We calculated the density and mean nearest-neighbour distance of 10 crystals that contain selenium with WC, using SIESTA 5.4.2. The results are summarized in the table. The mean atomic mass comes from the formula of each crystal rather than from the calculations.

```
crystal     structure  density (g/cm³)  mean nearest-neighbour distance (Å)  mean atomic mass (u)
Cu2Se           Pn-3m             4.85                                2.254                  68.7
Cr2CuSe4       spinel             5.82                                2.410                  69.1
Hg2PbTeSe2       Immm             9.37                                2.864                 149.0
WSe3           P6/mmm             5.44                                2.456                 105.2
Pb5Se2S3         R-3m             7.86                                3.001                 129.0
MgCdSe2         P-4m2             4.45                                2.600                  73.7
Cu3Se2           P4mm             7.10                                2.460                  69.7
Ga2AgAsSe2      I-4m2             5.44                                2.491                  80.0
Ta2GeSe          Imm2            12.19                                2.610                 128.4
ZnSe2            Pa-3             5.94                                2.504                  74.4
```

In most cases, a crystal whose mean atomic mass is higher also has a larger mean nearest-neighbour distance. The trend does not hold for WSe3 and MgCdSe2. Although WSe3 has a higher mean atomic mass (105.2 u versus 73.7 u), its mean nearest-neighbour distance is smaller, at 2.456 Å compared with 2.600 Å. The mean nearest-neighbour distance ranges from 2.254 Å for Cu2Se to 3.001 Å for Pb5Se2S3.